# Films that contain tin and their calculated minimum direct gap, electron affinity and ionisation energy

The table below lists the minimum direct gap, electron affinity and ionisation energy of 9 films that contain tin, all of which were calculated with PBEsol in SIESTA. Structural relaxation had already been carried out with r2SCAN before these values were calculated.

```
crystal          crystal structure             film  minimum direct gap (eV)  electron affinity (eV)  ionisation energy (eV)
SnC(110)               zinc blende  5.3 Å, H-capped                      2.6                     2.4                   4.664
Ge3Sn(11-20)                   R3m  4.2 Å, H-capped                      2.2                     3.0                   4.805
BaSnS2(010)                 P2_1/c            6.0 Å                      2.1                     1.7                   3.758
SrSnS2(010)                 P2_1/c            5.8 Å                      1.7                     2.1                   3.833
Si2Ge3Sn(100)               Pmn2_1  6.1 Å, H-capped                      1.5                     3.1                   4.615
Sn3TeSeS(11-20)               P3m1            4.2 Å                      1.4                     3.6                   4.701
SrAlSnH(11-20)                P3m1            4.5 Å                      1.0                     3.1                   3.530
GeSn(10-10)               wurtzite  7.5 Å, H-capped                      0.9                     3.5                   4.411
NaSnP(11-20)                P6_3mc            9.8 Å                      0.2                     3.3                   3.490
```

Among these crystals, SnC(110) has the largest minimum direct gap, at 2.6 eV, while NaSnP(11-20) has the smallest, at 0.2 eV. In most cases, the crystals whose electron affinity is larger are those whose minimum direct gap is smaller. This tendency does not hold everywhere. SnC(110) has a larger electron affinity than BaSnS2(010) (2.4 eV against 1.7 eV), yet its minimum direct gap of 2.6 eV is larger than the 2.1 eV of BaSnS2(010).